Calculated formation energy, effective electron mass and lattice parameter a of crystals of space group R3 that contain oxygen

All values in the table were calculated with PBEsol in SIESTA and give the formation energy, effective electron mass and lattice parameter a of 15 crystals of space group R3 that contain oxygen. Not all of these crystals are necessarily accessible in practice. Some exist only on paper, and the calculations do not settle this.

```
crystal,formation energy (eV/atom),electron mass (mₑ),a (Å)
GaIn3O6,-1.7075,0.16,5.44
ZnCdSiGeO6,-2.0126,0.25,4.98
MgZnGe2O6,-1.9418,0.27,5.01
ScAlIn2O6,-2.4809,0.29,5.32
ScGa3O6,-2.4525,0.31,5.11
LuAl2GaO6,-2.9049,0.35,5.10
ZrMn2SnO6,-2.0839,0.38,5.40
MgHf2ZnO6,-3.0421,0.41,5.32
ScAl2InO6,-2.9198,0.41,5.15
Hf2InCuO6,-2.6149,0.47,5.42
Y3AlO6,-3.5193,0.55,5.54
Li2TaSbO6,-2.2077,0.69,5.17
LiZr2BiO6,-2.7356,0.69,5.63
LiSn2BiO6,-1.5832,1.18,5.62
La2CdNiO6,-2.3061,1.55,5.79
```

The crystals with a larger effective electron mass mostly also have a larger lattice parameter a. ScAl2InO6 runs against this tendency: its effective electron mass is larger than that of GaIn3O6 (0.41 mₑ vs. 0.16 mₑ), but its lattice parameter a is smaller (5.15 Å vs. 5.44 Å). Likewise, Li2TaSbO6 has a larger effective electron mass than ZrMn2SnO6 (0.69 mₑ vs. 0.38 mₑ) but a smaller lattice parameter a (5.17 Å vs. 5.40 Å). Averaged over the 3 crystals that contain lithium, the effective electron mass is 0.85 mₑ. The remaining crystals average 0.45 mₑ. In the table, the largest effective electron mass belongs to La2CdNiO6 (1.55 mₑ) and the smallest effective electron mass to GaIn3O6 (0.16 mₑ).